# Crystals that contain oxygen: calculated minimum direct gaps

The table lists the minimum direct gaps of 10 crystals that contain oxygen, as calculated at the rSCAN level with GPAW. The geometries used were obtained from a preceding relaxation with r2SCAN. The column for the mean atomic mass is given by the formula and does not depend on the calculations.

\begin{tabular}{lrr}
\hline
crystal & mean atomic mass (u) & minimum direct gap (eV) \\
\hline
BeSO4 (I-4) & 17.51 & 8.06 \\
SiO2 (C222\_1) & 20.03 & 6.34 \\
BaTiAl2O6 (R32) & 33.52 & 1.90 \\
KBaTiNbO6 (F-43m) & 41.32 & 2.00 \\
TaVO5 (Pmc2\_1) & 44.56 & 2.10 \\
KBaZrNbO6 (F-43m) & 45.66 & 2.74 \\
Ba2ZrTiO6 (Fm-3m) & 50.97 & 2.78 \\
KBaHfNbO6 (F-43m) & 54.38 & 2.86 \\
TaSbO5 (Cmcm) & 54.67 & 1.84 \\
Ba3SrSn2O8 (Amm2) & 61.79 & 3.41 \\
\hline
\end{tabular}

The largest minimum direct gap in the table is found for BeSO4 (8.06 eV), and the smallest for TaSbO5 (1.84 eV). For the crystals listed, the minimum direct gap does not follow the mean atomic mass in any evident way. A continuous increase of the minimum direct gap is found in the series KBaTiNbO6 2.00 eV, KBaZrNbO6 2.74 eV, KBaHfNbO6 2.86 eV, where one element is successively replaced by the one below it in the same group.